## Crystals that contain sulfur: volume per atom, density of states near the Fermi level and density

For 6 crystals that contain sulfur, the table gives the volume per atom, density of states near the Fermi level and density, as calculated with PBEsol in VASP. The mean atomic mass follows directly from the formula and was not calculated.

```json
[
  {"crystal": "Nb5Se2S2 (C2/m)", "volume per atom (Å³)": 17.5, "DOS within 0.2 eV of the Fermi level (states/eV per atom)": 0.53, "mean atomic mass (u)": 76.3, "density (g/cm³)": 7.251},
  {"crystal": "Mo2SbS2 (P2_1/m)", "volume per atom (Å³)": 18.5, "DOS within 0.2 eV of the Fermi level (states/eV per atom)": 0.32, "mean atomic mass (u)": 75.6, "density (g/cm³)": 6.800},
  {"crystal": "In3TeSeS (P3m1)", "volume per atom (Å³)": 25.2, "DOS within 0.2 eV of the Fermi level (states/eV per atom)": 0.43, "mean atomic mass (u)": 97.2, "density (g/cm³)": 6.400},
  {"crystal": "WS3 (Imma)", "volume per atom (Å³)": 18.8, "DOS within 0.2 eV of the Fermi level (states/eV per atom)": 0.55, "mean atomic mass (u)": 70.0, "density (g/cm³)": 6.180},
  {"crystal": "GeAs2Te2S2 (I-4m2)", "volume per atom (Å³)": 22.7, "DOS within 0.2 eV of the Fermi level (states/eV per atom)": 0.32, "mean atomic mass (u)": 77.4, "density (g/cm³)": 5.664},
  {"crystal": "Ti2NiSe2S2 (Cm)", "volume per atom (Å³)": 16.4, "DOS within 0.2 eV of the Fermi level (states/eV per atom)": 0.38, "mean atomic mass (u)": 53.8, "density (g/cm³)": 5.436}
]
```

In3TeSeS has the largest volume per atom in the table, 25.2 Å³, and Ti2NiSe2S2 the smallest, 16.4 Å³. Mean atomic mass and volume per atom mostly rise together: a higher mean atomic mass usually means a larger volume per atom. Nb5Se2S2 and WS3 go against this. Nb5Se2S2 has the higher mean atomic mass (76.3 u against 70.0 u), yet its volume per atom is smaller: 17.5 Å³ against 18.8 Å³. The mean atomic mass of Nb5Se2S2, 76.3 u, is close to that of GeAs2Te2S2, 77.4 u. Their volumes per atom, 17.5 Å³ and 22.7 Å³, are not.